The distance to the site's neighbours, density of states near the Fermi level and change in volume per atom of point defects in crystals that contain phosphorus

The 11 point defects in crystals that contain phosphorus in the table below were calculated with PBEsol in GPAW 26.7.0, and for each we give the distance to the site's neighbours, density of states near the Fermi level and change in volume per atom.

```
crystal,crystal structure,defect,mean distance to neighbours (Å),DOS within 0.4 eV of the Fermi level (states/eV per atom),change in volume (%)
MoP,P6_3/mmc,25% C,2.2546,0.43,-7.64
NbP,WC type,"25% Cr, +1.5% biaxial strain in the (0001) plane",2.4591,0.43,-3.61
TaWMoP3,Cm,11.1% C,2.3371,0.41,-2.99
In3AsP2,P-3m1,8.33% Cd,2.7550,0.46,-0.48
CeRuPO,P4/nmm,25% N,2.2786,1.05,0.13
Li2Fe2AsP,P4mm,6.25% Mg,2.7577,0.53,0.36
Li4Fe4As3P,Amm2,12.5% Au,2.7919,0.59,0.45
LiFeP,P4/nmm,"Se-doped, cell of 24 atoms",2.2960,0.47,1.01
Nb2PC,P6_3/mmc,"Br-doped, cell of 32 atoms",2.6919,0.38,1.37
WP2,Cmc2_1,"Sn-doped, cell of 36 atoms",2.4032,0.22,1.77
LaRu2P2,I4/mmm,25% Ag,2.4631,0.68,3.13
```

We find no clear relation between the distance to the site's neighbours and the density of states near the Fermi level in this table. For CeRuPO with 25% N and Se-doped LiFeP the distance to the site's neighbours is nearly the same, 2.2786 Å and 2.2960 Å, whereas the density of states near the Fermi level differs clearly: 1.05 states/eV per atom for CeRuPO with 25% N and 0.47 states/eV per atom for Se-doped LiFeP.